This page collects calculated Poisson's ratio, volume per atom and shear modulus for 9 crystals of space group P-31m. The calculations used PET-OMat-S in UPET 0.3.1.

```
crystal	Poisson's ratio	volume per atom (Å³)	shear modulus (GPa)
Pd2Pt7	0.4160	15.521	40.42
CaCo2O6	0.3195	11.523	41.16
CaIr2O6	0.3060	13.321	42.06
PdAs2O6	0.2992	11.107	62.01
CaRh2O6	0.2982	12.990	42.03
In2MoO6	0.2914	12.218	85.04
Pd2Ir7	0.2833	14.653	145.13
Zr10Pb7	0.2750	23.858	50.37
FeCo8Ni3	0.2535	10.890	92.54
```

Crystals with a higher shear modulus mostly have a lower Poisson's ratio. In2MoO6 and Zr10Pb7 go against this tendency. In2MoO6 has the higher shear modulus (85.04 GPa against 50.37 GPa), but its Poisson's ratio is higher (0.2914 against 0.2750).

Pd2Pt7 has the highest Poisson's ratio here (0.4160). FeCo8Ni3 has the lowest (0.2535). In the series CaCo2O6 0.3195, CaRh2O6 0.2982, CaIr2O6 0.3060, the Poisson's ratio shows no steady trend.